This table brings together the minimum optical phonon frequency and Debye temperature of 8 crystals of space group P2/m. The numbers come from calculations with PET-MAD-S 1.6 in UPET 0.3.1.

| crystal | min. optical phonon at Γ (cm⁻¹) | elastic Debye temperature (K) |
|---|---|---|
| Ti2TaNbN4 | -226.6 | 586 |
| ScNbMo2 | 146.3 | 365 |
| TiNbRu2O8 | -119.8 | 563 |
| AgW3 | 73.8 | 323 |
| LuYF6 | -48.2 | 372 |
| Ti4Si3Ge | 62.8 | 390 |
| Zr2TiMoN4 | -187.4 | 626 |
| TaNbRe2 | 98.3 | 288 |

The Debye temperature and the minimum optical phonon frequency pull in opposite directions. A higher Debye temperature usually means a lower minimum optical phonon frequency. Compare ScNbMo2 with AgW3: the Debye temperature is higher for ScNbMo2 (365 K against 323 K), while the minimum optical phonon frequency is higher (146.3 cm⁻¹ against 73.8 cm⁻¹). In the phonon table, a negative frequency stands for an imaginary one. It means the structure is not stable in this form.